Using VASP at the HSE06 level, we obtain the band gap and ionisation energy of 17 films with (11-20) faces that contain sulfur, listed in the table. The structures come from a prior relaxation with PBEsol.

| crystal | crystal structure | film | band gap (eV) | ionisation energy (eV) |
|---|---|---|---|---|
| NaS(11-20) | P6_3/mmc | 6.7 Å | 2.4 | 4.7 |
| SnPbTeS(11-20) | R3m | 8.6 Å | 1.3 | 4.8 |
| Mg3Te2S(11-20) | P-3m1 | 6.0 Å | 0.7 | 4.9 |
| Pb3SeS2(11-20) | P-3m1 | 8.4 Å | 1.8 | 5.0 |
| CdPb3S4(11-20) | R-3m | 10.2 Å | 1.2 | 5.0 |
| NaBiS2(11-20) | R-3m | 8.0 Å | 2.5 | 5.2 |
| Pb2SeS(11-20) | R-3m | 4.2 Å | 2.3 | 5.2 |
| MgS2(11-20) | R-3m | 5.9 Å | 2.1 | 5.5 |
| AgBiS2(11-20) | R-3m | 8.3 Å | 2.5 | 5.7 |
| Zn2Hg2TeS3(11-20) | – | 8 Å, Te at the surface | 2.4 | 6.0 |
| Cd3TeSeS(11-20) | P3m1 | 6.5 Å | 2.4 | 6.1 |
| Cd2HgSeS2(11-20) | P3m1 | 4.2 Å | 2.7 | 6.3 |
| Mg3Hg2SeS4(11-20) | R3m | 8.2 Å | 2.4 | 6.3 |
| CdHgS2(11-20) | P3m1 | 4.2 Å | 2.8 | 6.5 |
| MgCdTeS(11-20) | R3m | 4.3 Å | 3.5 | 6.6 |
| Zn3Cd2Se2S3(11-20) | R3m | 6.0 Å | 3.2 | 6.6 |
| MgZn2S3(11-20) | P3m1 | 7.7 Å | 3.9 | 6.9 |

Sorting by ionisation energy, we find that the band gap mostly rises along with it. A case that does not fit is the comparison of Pb3SeS2(11-20) (ionisation energy 5.0 eV, band gap 1.8 eV) with NaS(11-20) (ionisation energy 4.7 eV, band gap 2.4 eV), where the higher ionisation energy is accompanied by a smaller band gap. Grouping the 4 crystals that contain lead gives a mean ionisation energy of 5.0 eV. Outside this group the mean is 5.9 eV. MgZn2S3(11-20) gives the highest ionisation energy, 6.9 eV. At the other end, NaS(11-20) gives 4.7 eV.